Table of films with (010) faces: band gap and electron affinity

With PBE in GPAW 26.7.0, the band gap and electron affinity were calculated for 9 films with (010) faces. The results are listed in the table.

```
crystal          crystal structure    film  band gap (eV)  electron affinity (eV)
GaInAs2(010)                    Cm   6.3 Å          0.458                    4.50
GaCuTeSe(010)                   Cc  12.5 Å          0.785                    4.15
MgZnCd2Te4(010)                 Cm   9.2 Å          1.694                    3.75
Mg2CdHgTe4(010)                 Cm   7.0 Å          1.658                    3.74
YTaO4(010)                    C2/c  16.6 Å          3.549                    3.54
Na3ScCl6(010)               P2_1/c   7.2 Å          3.655                    3.38
MgGeN2(010)                 Pna2_1  16.6 Å          2.175                    3.31
AlB2N3(010)                     Cm   7.9 Å          2.345                    2.73
Sc2TiSiO7(010)                  Cm   8.8 Å          3.836                    2.55
```

Crystals with a larger electron affinity mostly have a smaller band gap. This is a tendency, not a strict rule. Against this tendency, the band gap of YTaO4(010) (3.549 eV) is larger than that of MgGeN2(010) (2.175 eV), although YTaO4(010) has a larger electron affinity (3.54 eV against 3.31 eV).